UPET 0.3.1 was used with PET-OMAD-S for all entries. The table holds elastic constant C12, maximum zone-centre phonon frequency without LO shift, elastic constant C33 and elastic constant C11. It covers 11 crystals of three elements.

```
crystal	structure	C12 (GPa)	max. phonon at Γ, no LO shift (cm⁻¹)	C33 (GPa)	C11 (GPa)
MgSn2Br6	P-31m	24.83	204.04	42.8	43
CaAl2Ga2	P-3m1	39.90	258.45	57.8	77
Al4CuIr	P4/mmm	47.73	393.43	222.7	199
Re3P2S3	P-62m	194.63	411.68	233.3	327
Zr3Si3P8	P-6	116.95	464.93	41.3	113
Zr5CN4	R-3m	129.48	597.68	372.8	410
BPSe4	I-4	1.96	604.22	44.6	53
Ti4MoN5	R-3m	160.45	609.23	400.6	461
TiMo3N4	P-6m2	181.16	654.71	669.5	553
ZrSi5N8	I-4	307.26	952.42	256.9	216
GaBN2	R3m	173.78	1057.44	644.0	384
```

- GaBN2 has the highest maximum zone-centre phonon frequency without LO shift in the table, at 1057.44 cm⁻¹. MgSn2Br6 has the lowest, at 204.04 cm⁻¹.
- The maximum zone-centre phonon frequency without LO shift and the elastic constant C33 tend to rise together. A higher maximum zone-centre phonon frequency without LO shift usually comes with a higher elastic constant C33. Some crystals may not follow.
- An exception is Zr3Si3P8 compared with CaAl2Ga2. Its maximum zone-centre phonon frequency without LO shift is higher: 464.93 cm⁻¹ versus 258.45 cm⁻¹. Its elastic constant C33 is lower: 41.3 GPa versus 57.8 GPa.
- BPSe4 and Re3P2S3 likewise go against the tendency. The maximum zone-centre phonon frequency without LO shift of BPSe4 is 604.22 cm⁻¹, and that of Re3P2S3 is 411.68 cm⁻¹. The higher maximum zone-centre phonon frequency without LO shift belongs to BPSe4. Even so, BPSe4 has the lower elastic constant C33. Its value is 44.6 GPa, compared with 233.3 GPa for Re3P2S3.
- The maximum zone-centre phonon frequency without LO shift of BPSe4 is 604.22 cm⁻¹. The maximum zone-centre phonon frequency without LO shift of Ti4MoN5 is 609.23 cm⁻¹, nearly the same. The elastic constant C33 is 44.6 GPa for BPSe4 and 400.6 GPa for Ti4MoN5.
- The mean maximum zone-centre phonon frequency without LO shift is 774.30 cm⁻¹ for the 5 crystals that contain nitrogen. It is 389.46 cm⁻¹ for the remaining ones.